The following table gives the calculated density and mean nearest-neighbour distance of 7 crystals that contain lead. The calculations were carried out with r2SCAN in GPAW 26.7.0. The column of mean atomic masses is derived from the formulae and does not depend on the calculations.

| crystal | mean atomic mass (u) | density (g/cm³) | mean nearest-neighbour distance (Å) |
|---|---|---|---|
| ZnCu2PbS4 (I-42m) | 66.0 | 5.30 | 2.3431 |
| Li2Pb5 (P4/mbm) | 150.0 | 9.29 | 3.1428 |
| NbPb2O4 (I4/mmm) | 81.6 | 9.01 | 2.1388 |
| K2PbPBr (Cmmm) | 79.3 | 3.72 | 2.9828 |
| Ge2PbS3 (Immm) | 74.8 | 5.65 | 2.7015 |
| HfTiPb2O6 (Imm2) | 73.7 | 9.13 | 2.0353 |
| LaPb2Bi (P4/mmm) | 190.6 | 10.28 | 3.4410 |

In general, a higher mean atomic mass is accompanied by a larger mean nearest-neighbour distance, although the relation is not strict. An exception is provided by NbPb2O4 and Ge2PbS3. The mean atomic mass is higher for NbPb2O4, at 81.6 u compared with 74.8 u, yet the mean nearest-neighbour distance of NbPb2O4 is smaller, at 2.1388 Å compared with 2.7015 Å. A nearly equal mean atomic mass is found for Ge2PbS3 (74.8 u) and HfTiPb2O6 (73.7 u), whereas the mean nearest-neighbour distance is 2.7015 Å for the former and 2.0353 Å for the latter.